# Density, formation energy and mean nearest-neighbour distance of crystals that contain zinc: calculated values

The table below lists the density, formation energy and mean nearest-neighbour distance of 7 crystals that contain zinc. All values were calculated with PET-OMat-S in UPET 0.3.1.

<table>
<tr><th>crystal</th><th>density (g/cm³)</th><th>formation energy (eV/atom)</th><th>mean nearest-neighbour distance (Å)</th></tr>
<tr><td>ZnHgPbTe3 (Imm2)</td><td>6.26</td><td>-0.250</td><td>2.845</td></tr>
<tr><td>ZnCuSe2 (R3m)</td><td>5.38</td><td>-0.389</td><td>2.421</td></tr>
<tr><td>Y3ZnTlAs3P (R3m)</td><td>4.52</td><td>-0.780</td><td>2.680</td></tr>
<tr><td>Mg5Zn2Se7 (Immm)</td><td>4.66</td><td>-0.989</td><td>2.725</td></tr>
<tr><td>ZnCu2 (I4/mmm)</td><td>8.48</td><td>-0.057</td><td>2.568</td></tr>
<tr><td>Zn2Pb2TeSe3 (Fmm2)</td><td>5.78</td><td>-0.429</td><td>2.651</td></tr>
<tr><td>MgZn2 (Cmcm)</td><td>5.06</td><td>-0.064</td><td>2.731</td></tr>
</table>

Of all the entries, ZnCu2 shows the highest density (8.48 g/cm³), while Y3ZnTlAs3P shows the lowest density (4.52 g/cm³). In general, the formation energy tends to be higher where the density is higher. One deviation concerns Zn2Pb2TeSe3 and MgZn2. The density is higher for Zn2Pb2TeSe3, at 5.78 g/cm³ against 5.06 g/cm³, but the formation energy of Zn2Pb2TeSe3, -0.429 eV/atom, is lower than that of MgZn2, -0.064 eV/atom.